Table of minimum optical phonon frequency, Poisson's ratio and Debye temperature for crystals that contain indium

Using SevenNet with SevenNet-0, we calculated the minimum optical phonon frequency, Poisson's ratio and Debye temperature of 10 crystals that contain indium. The table summarises these values.

```
crystal,min. optical phonon at Γ (cm⁻¹),Poisson's ratio,elastic Debye temperature (K)
Sc3In2N5 (I4/mmm),90.4,0.28,593
Ba2NbInO6 (P4/mmm),-201.9,0.27,447
YGaIn2O6 (R3),127.4,0.34,418
AlIn2As3 (Cm),48.0,0.31,231
GaIn2BAs4 (Pm),40.2,0.34,221
AlIn2SbAs2 (Imm2),49.2,0.33,203
AlGaIn2Sb4 (Cm),41.1,0.35,168
In3Sb2P (I-4m2),40.9,0.36,163
In2NiAuPd2 (P3m1),51.3,0.46,133
InAu2Pd (I-4m2),60.9,0.45,124
```

Crystals with a higher Poisson's ratio mostly have a lower Debye temperature, although this is a tendency rather than a strict rule. Not every pair follows this. Although YGaIn2O6 has a higher Poisson's ratio than AlIn2SbAs2 (0.34 against 0.33), its Debye temperature is higher (418 K against 203 K). The highest Debye temperature in the table belongs to Sc3In2N5 (593 K). The lowest Debye temperature belongs to InAu2Pd (124 K).

In the table of phonon frequencies, a negative entry stands for an imaginary frequency. Such a value tells us that the structure is not stable in this form.